Calculated density and minimum optical phonon frequency of crystals of space group P4/mmm that contain sulfur

This entry records calculated density and minimum optical phonon frequency for 13 crystals of space group P4/mmm that contain sulfur. All values were obtained with MACE-MPA-0 as implemented in MACE 0.3.16.

| crystal | density (g/cm³) | min. optical phonon at Γ (cm⁻¹) |
|---|---|---|
| BaPbSO2 | 6.6 | -179.10 |
| CdSnS2 | 5.4 | 26.87 |
| Ag3SeS2 | 7.0 | -88.49 |
| Sc8Te3SO8 | 4.7 | -86.20 |
| In8Te3SO8 | 6.9 | -134.66 |
| BaSnSO2 | 5.7 | -141.59 |
| SrMgS2 | 3.1 | -137.64 |
| BaSiSO2 | 5.1 | -502.77 |
| PrTiSO2 | 5.6 | -184.71 |
| KHf2BiS6 | 5.4 | -110.60 |
| BaGeSO2 | 5.4 | -295.84 |
| GeSnTeS | 5.5 | -135.80 |
| K3Ta2NbS9 | 4.1 | -125.37 |

- The highest minimum optical phonon frequency in the table belongs to CdSnS2, at 26.87 cm⁻¹. The lowest belongs to BaSiSO2, at -502.77 cm⁻¹.
- The density and the minimum optical phonon frequency do not appear to be related in any clear way here.
- Along BaSiSO2 -502.77 cm⁻¹, BaGeSO2 -295.84 cm⁻¹, BaSnSO2 -141.59 cm⁻¹, BaPbSO2 -179.10 cm⁻¹, where a single element moves down its group, the minimum optical phonon frequency rises at some steps and falls at others.

Where a phonon frequency appears with a minus sign in the table, it represents an imaginary mode. The structure in question is therefore not stable in this arrangement.